**Density and mean nearest-neighbour distance across a set of crystals of space group Imm2 that contain nitrogen**

For this exercise we calculated the density and mean nearest-neighbour distance of 6 crystals of space group Imm2 that contain nitrogen with TPSS, using VASP 6.6.1, and collected the results in the table. Mind that the mean atomic mass was not calculated in the same sense as the other columns: it is fixed by the chemical formula.

```
crystal   density (g/cm³)  mean atomic mass (u)  mean nearest-neighbour distance (Å)
Al3P2N              2.613                 26.15                                2.072
TiNbVN3             6.543                 38.96                                2.102
TiNbCrN3            6.578                 39.13                                2.092
TiNbMoN3            7.499                 46.46                                2.122
TiNbWN3             9.882                 61.11                                2.125
TaNbN2             11.371                 75.47                                2.231
```

Of the crystals in the table, TaNbN2 has the highest density, 11.371 g/cm³, and Al3P2N has the lowest, 2.613 g/cm³. The order by mean atomic mass and the order by density are identical in this table.